Calculated values of formation energy and mean nearest-neighbour distance are reported here for 9 crystals that contain hafnium. All calculations used r2SCAN as implemented in the unnamed code.

```
crystal            formation energy (eV/atom)  mean nearest-neighbour distance (Å)
ZrHf3O8 (Cmmm)                        -3.7131                               2.1903
ZrHf3In4N8 (I4mm)                     -0.8365                               2.2744
ZrHfIn2N4 (Imma)                      -0.8470                               2.2787
Hf2Ta3 (C2/m)                          0.1164                               2.8721
Ba2ScHfO6 (Fm-3m)                     -3.3532                               2.2564
HfCu2P2 (P-3m1)                       -0.7133                               2.3708
HfN (rock salt)                       -1.8796                               2.2627
Hf3NbO8 (Cmmm)                        -3.4059                               2.1741
HfSi3Ge2N8 (Cc)                       -0.9194                               1.7692
```

A higher formation energy mostly goes with a larger mean nearest-neighbour distance in this table. Compared with ZrHf3O8, HfSi3Ge2N8 has a higher formation energy (-0.9194 eV/atom against -3.7131 eV/atom) but a smaller mean nearest-neighbour distance (1.7692 Å against 2.1903 Å), contrary to the tendency. Averaged over the 3 entries that contain oxygen, the formation energy is -3.4907 eV/atom, compared with -0.8466 eV/atom for the rest.